Calculated density of states near the Fermi level, elastic constant C44 and minimum optical phonon frequency of crystals that contain cadmium

The table below lists the density of states near the Fermi level, elastic constant C44 and minimum optical phonon frequency of 8 crystals that contain cadmium. All values were calculated with PBEsol in VASP.

| crystal | DOS within 0.2 eV of the Fermi level (states/eV per atom) | C44 (GPa) | min. optical phonon at Γ (cm⁻¹) |
|---|---|---|---|
| CdAu3Pb (P3m1) | 0.292 | 20.2 | 46.86 |
| Zn2CdSb2 (P-3m1) | 0.259 | 15.3 | 47.84 |
| Cd3P2 (P-3m1) | 0.186 | 6.4 | 70.13 |
| Li2CdSn (Heusler) | 0.327 | 43.7 | 81.78 |
| YCdAg2 (Heusler) | 0.674 | 35.8 | 84.41 |
| MnCdCoSi (P4mm) | 0.390 | 88.1 | 110.79 |
| Cr6CdGe (Pm-3) | 0.694 | 90.1 | 114.99 |
| CdCu (P4/mmm) | 0.256 | 71.0 | 164.02 |

The elastic constant C44 ranges from 6.4 GPa for Cd3P2 to 90.1 GPa for Cr6CdGe. The elastic constant C44 and the minimum optical phonon frequency tend to increase together. The tendency does not hold for CdAu3Pb and Cd3P2. Of the two, CdAu3Pb has the higher elastic constant C44, at 20.2 GPa compared with 6.4 GPa. Its minimum optical phonon frequency, however, is lower: 46.86 cm⁻¹ compared with 70.13 cm⁻¹.